The values in the table are computed ones: the elastic constant C12, Debye temperature and elastic constant C11 of 16 crystals that contain silver, from PET-OMat-S runs in UPET.

| crystal | C12 (GPa) | elastic Debye temperature (K) | C11 (GPa) |
|---|---|---|---|
| Al3NiAgIr (P4mm) | 96 | 361 | 241.50 |
| Na3Ag3As2 (R-3m) | 17 | 166 | 51.15 |
| Ag2AuPdSn2 (P4/nmm) | 80 | 147 | 99.73 |
| Cu2AgRh (P3m1) | 123 | 308 | 231.37 |
| ScAgSe2 (P4/mmm) | 60 | 227 | 104.72 |
| AgRu3 (Cu3Au type) | 186 | 397 | 326.68 |
| TiCuAg (P3m1) | 88 | 274 | 151.80 |
| AgRhIr2 (P3m1) | 148 | 312 | 398.95 |
| Ag2Au3Pd4Sn3 (P-3m1) | 92 | 127 | 147.56 |
| Co5Ag6Au (P3m1) | 110 | 242 | 183.65 |
| CoAgAu4Sn6 (P3m1) | 61 | 166 | 86.44 |
| AgPtSn2 (P-3m1) | 51 | 165 | 78.71 |
| InCu2Ag (P-3m1) | 70 | 195 | 97.48 |
| Al2Ni2Ag (R-3m) | 110 | 363 | 176.00 |
| Al3FeNi3Ag (P4mm) | 131 | 429 | 195.02 |
| In5Ni2Ag2Bi (P3m1) | 60 | 158 | 87.73 |

The elastic constant C11 spans the range from 51.15 GPa for Na3Ag3As2 to 398.95 GPa for AgRhIr2. Crystals with a higher elastic constant C12 tend to have a higher elastic constant C11 as well, though this is not a strict rule. Compare InCu2Ag with ScAgSe2. Although InCu2Ag has a higher elastic constant C12 (70 GPa versus 60 GPa), its elastic constant C11 is lower (97.48 GPa versus 104.72 GPa). We see the same kind of deviation for Al3FeNi3Ag relative to Al3NiAgIr. Its elastic constant C12 is higher (131 GPa, compared with 96 GPa for Al3NiAgIr), and still its elastic constant C11 is lower, at 195.02 GPa as opposed to 241.50 GPa.